# Density and bulk modulus of crystals that contain sulfur

We ran r2SCAN calculations in VASP for 7 crystals that contain sulfur. The table shows the resulting density and bulk modulus.

```
crystal           density (g/cm³)  bulk modulus (GPa)
IrSbS (P2_13)              10.256              152.38
WS2O (P4/mmm)               5.267              138.28
PdS (P4_2/m)                6.620              125.62
BaCu2S2 (I4/mmm)            5.713               69.86
AgGaS2 (P-4m2)              4.687               69.29
InAgS2 (I-42d)              4.842               59.26
MgCdSeS (Pmm2)              4.007               55.62
```

In this table, bulk modulus and density tend to rise together. An example against the trend: WS2O has a bulk modulus of 138.28 GPa, PdS one of 125.62 GPa. The density of WS2O is 5.267 g/cm³, which is lower than 6.620 g/cm³ for PdS. IrSbS has the highest density here (10.256 g/cm³). MgCdSeS has the lowest (4.007 g/cm³).